## Calculated formation energy, bulk modulus and shear modulus of crystals that contain tantalum

The table below lists the formation energy, bulk modulus and shear modulus of 12 crystals that contain tantalum. I calculate all values with PET-OMat-S in UPET 0.3.1.

```
crystal                formation energy (eV/atom)  bulk modulus (GPa)  shear modulus (GPa)
Ta4Co4NiRu (P4/mmm)                         -0.15               208.0                   59
Hf2TaNbGe4 (Pmmm)                           -0.28               131.2                   40
Ta2NbC3 (Immm)                              -0.60               306.7                  174
Ta4SeS3N4 (I4mm)                            -0.84               193.3                   82
TaIrGe (half-Heusler)                       -0.58               203.2                   54
Y4TaN5 (I4)                                 -1.64               150.0                  116
TaNb2C3 (C2/c)                              -0.56               294.6                  163
TaW7N8 (Fmm2)                               -0.34               359.3                  144
TaInCoRu (P4mm)                             -0.21               167.0                   70
ZrTa3C4 (Pmm2)                              -0.19               246.9                   84
TaW6 (R-3)                                  -0.05               279.1                  121
TaCoNiRu (Pmmm)                             -0.27               229.3                  114
```

The formation energy tells you little about the shear modulus here. The two show no clear link in this table. The formation energy is highest for TaW6, at -0.05 eV/atom, and lowest for Y4TaN5, at -1.64 eV/atom. The mean formation energy is -0.94 eV/atom among the crystals that contain nitrogen (there are 3) and -0.32 eV/atom among the others.